# Calculated bulk modulus and density of states near the Fermi level of crystals of space group I4/mmm

The table lists the bulk modulus and density of states near the Fermi level of 10 crystals of space group I4/mmm, all calculated with PBEsol in the unnamed plane-wave code.

| crystal | bulk modulus (GPa) | DOS within 0.2 eV of the Fermi level (states/eV per atom) |
|---|---|---|
| TaNb6 | 185.6 | 1.499 |
| Ti2InCu | 123.2 | 1.239 |
| Ru8W | 339.2 | 1.100 |
| MgPd2Pt5 | 229.1 | 1.012 |
| AgSn3 | 63.3 | 0.457 |
| Sc2Al4FeGe2 | 101.5 | 0.433 |
| Al2NiPt | 178.4 | 0.413 |
| ScPd7As2 | 164.6 | 0.395 |
| TaPd3 | 239.9 | 0.355 |
| TaAl3 | 139.0 | 0.157 |

No clear link between the density of states near the Fermi level and the bulk modulus appears among these crystals.